For 7 crystals of space group Imm2 that contain tin, the transverse speed of sound, density and shear modulus were calculated with PET-OMAD-S in UPET 0.3.1 and collected in the table below.

```json
[
  {"crystal": "Si4GeSn", "transverse speed of sound (km/s)": 3.203, "density (g/cm³)": 3.73, "shear modulus (GPa)": 38.26},
  {"crystal": "Si3Ge2Sn", "transverse speed of sound (km/s)": 2.934, "density (g/cm³)": 4.19, "shear modulus (GPa)": 36.09},
  {"crystal": "Si2Ge3Sn", "transverse speed of sound (km/s)": 2.708, "density (g/cm³)": 4.65, "shear modulus (GPa)": 34.13},
  {"crystal": "Si3Ge3Sn4", "transverse speed of sound (km/s)": 2.370, "density (g/cm³)": 4.91, "shear modulus (GPa)": 27.56},
  {"crystal": "SiGe2Sn3", "transverse speed of sound (km/s)": 2.022, "density (g/cm³)": 5.26, "shear modulus (GPa)": 21.51},
  {"crystal": "GeSn2Pb2", "transverse speed of sound (km/s)": 1.442, "density (g/cm³)": 6.92, "shear modulus (GPa)": 14.39},
  {"crystal": "Ge4Sn2Pb3C", "transverse speed of sound (km/s)": 1.739, "density (g/cm³)": 7.05, "shear modulus (GPa)": 21.32}
]
```

The order of the crystals by transverse speed of sound was the same as their order by shear modulus, with no exception. The shear modulus ranged from 14.39 GPa for GeSn2Pb2 to 38.26 GPa for Si4GeSn.